Computed densities of states near the Fermi level for a set of crystals of space group P-6m2

This entry collects densities of states near the Fermi level for 7 crystals of space group P-6m2. The values come from PBEsol calculations carried out in VASP. These calculations start from structures that had already been relaxed with PBE. No calculation is needed for the mean atomic mass, which is determined by the formula.

```
crystal     mean atomic mass (u)  DOS within 0.2 eV of the Fermi level (states/eV per atom)
Ag6TeC                     98.35                                                        0.3
Nb3MoN4                    53.84                                                        0.3
Ba2AuPtAs2                136.09                                                        0.4
HfMoN2                     75.61                                                        0.4
Sc4AlGeC2                  37.93                                                        0.5
Rh6GePb                   112.16                                                        0.8
Ti4PdSi                    54.33                                                        0.9
```

The mean atomic mass shows no obvious dependence on the density of states near the Fermi level across the table.